### Computed minimum optical phonon frequency, maximum zone-centre phonon frequency without LO shift and volume per atom for a set of crystals of space group P6_3/mmc

For 19 crystals of space group P6_3/mmc, the minimum optical phonon frequency, maximum zone-centre phonon frequency without LO shift and volume per atom were determined by calculation. The method was PET-MAD-S 1.6 and the code was UPET 0.3.1.

```json
[
  {"crystal": "ZrBeSi", "min. optical phonon at Γ (cm⁻¹)": 182, "max. phonon at Γ, no LO shift (cm⁻¹)": 691.6, "volume per atom (Å³)": 14.5},
  {"crystal": "Ru2B3", "min. optical phonon at Γ (cm⁻¹)": 107, "max. phonon at Γ, no LO shift (cm⁻¹)": 722.5, "volume per atom (Å³)": 9.4},
  {"crystal": "Ti3SiB2", "min. optical phonon at Γ (cm⁻¹)": 97, "max. phonon at Γ, no LO shift (cm⁻¹)": 602.7, "volume per atom (Å³)": 13.1},
  {"crystal": "Re", "min. optical phonon at Γ (cm⁻¹)": 82, "max. phonon at Γ, no LO shift (cm⁻¹)": 154.0, "volume per atom (Å³)": 14.7},
  {"crystal": "TaMo2N3", "min. optical phonon at Γ (cm⁻¹)": 72, "max. phonon at Γ, no LO shift (cm⁻¹)": 527.9, "volume per atom (Å³)": 10.3},
  {"crystal": "TiAlMo2C2", "min. optical phonon at Γ (cm⁻¹)": 61, "max. phonon at Γ, no LO shift (cm⁻¹)": 646.8, "volume per atom (Å³)": 12.2},
  {"crystal": "Ti2SnC", "min. optical phonon at Γ (cm⁻¹)": 60, "max. phonon at Γ, no LO shift (cm⁻¹)": 567.2, "volume per atom (Å³)": 15.0},
  {"crystal": "Li3Sb", "min. optical phonon at Γ (cm⁻¹)": 57, "max. phonon at Γ, no LO shift (cm⁻¹)": 425.3, "volume per atom (Å³)": 19.6},
  {"crystal": "GaCuO2", "min. optical phonon at Γ (cm⁻¹)": 56, "max. phonon at Γ, no LO shift (cm⁻¹)": 757.3, "volume per atom (Å³)": 10.9},
  {"crystal": "KBeSb", "min. optical phonon at Γ (cm⁻¹)": 47, "max. phonon at Γ, no LO shift (cm⁻¹)": 484.9, "volume per atom (Å³)": 27.8},
  {"crystal": "Rb3Sb", "min. optical phonon at Γ (cm⁻¹)": 32, "max. phonon at Γ, no LO shift (cm⁻¹)": 92.2, "volume per atom (Å³)": 49.7},
  {"crystal": "K2HgAs", "min. optical phonon at Γ (cm⁻¹)": 31, "max. phonon at Γ, no LO shift (cm⁻¹)": 140.1, "volume per atom (Å³)": 31.5},
  {"crystal": "Hf3Sb", "min. optical phonon at Γ (cm⁻¹)": -39, "max. phonon at Γ, no LO shift (cm⁻¹)": 164.4, "volume per atom (Å³)": 21.3},
  {"crystal": "Zr2MoN", "min. optical phonon at Γ (cm⁻¹)": -66, "max. phonon at Γ, no LO shift (cm⁻¹)": 470.5, "volume per atom (Å³)": 16.1},
  {"crystal": "LiAuTe", "min. optical phonon at Γ (cm⁻¹)": -88, "max. phonon at Γ, no LO shift (cm⁻¹)": 200.9, "volume per atom (Å³)": 24.0},
  {"crystal": "Ga2Mo", "min. optical phonon at Γ (cm⁻¹)": -95, "max. phonon at Γ, no LO shift (cm⁻¹)": 366.3, "volume per atom (Å³)": 16.5},
  {"crystal": "CuAgSi", "min. optical phonon at Γ (cm⁻¹)": -112, "max. phonon at Γ, no LO shift (cm⁻¹)": 269.1, "volume per atom (Å³)": 14.5},
  {"crystal": "NaSiPb", "min. optical phonon at Γ (cm⁻¹)": -124, "max. phonon at Γ, no LO shift (cm⁻¹)": 209.6, "volume per atom (Å³)": 23.8},
  {"crystal": "BeCuAs", "min. optical phonon at Γ (cm⁻¹)": -150, "max. phonon at Γ, no LO shift (cm⁻¹)": 584.8, "volume per atom (Å³)": 14.5}
]
```

A higher maximum zone-centre phonon frequency without LO shift is, for the most part, accompanied by a smaller volume per atom. KBeSb and Re run counter to this tendency. The maximum zone-centre phonon frequency without LO shift of KBeSb (484.9 cm⁻¹) exceeds that of Re (154.0 cm⁻¹), whereas the volume per atom of KBeSb (27.8 Å³) is larger than that of Re (14.7 Å³). A further exception is found for ZrBeSi and TaMo2N3: ZrBeSi has the higher maximum zone-centre phonon frequency without LO shift of the two (691.6 cm⁻¹ against 527.9 cm⁻¹), yet its volume per atom (14.5 Å³) is larger than that of TaMo2N3 (10.3 Å³). The largest volume per atom in the table belongs to Rb3Sb (49.7 Å³), and the smallest to Ru2B3 (9.4 Å³). A mean volume per atom of 29.6 Å³ is obtained for the 4 crystals that contain antimony, as opposed to 16.1 Å³ for the rest of the set.

Imaginary phonon frequencies appear in the table as negative values. Their occurrence demonstrates that the structure is not stable in the form considered.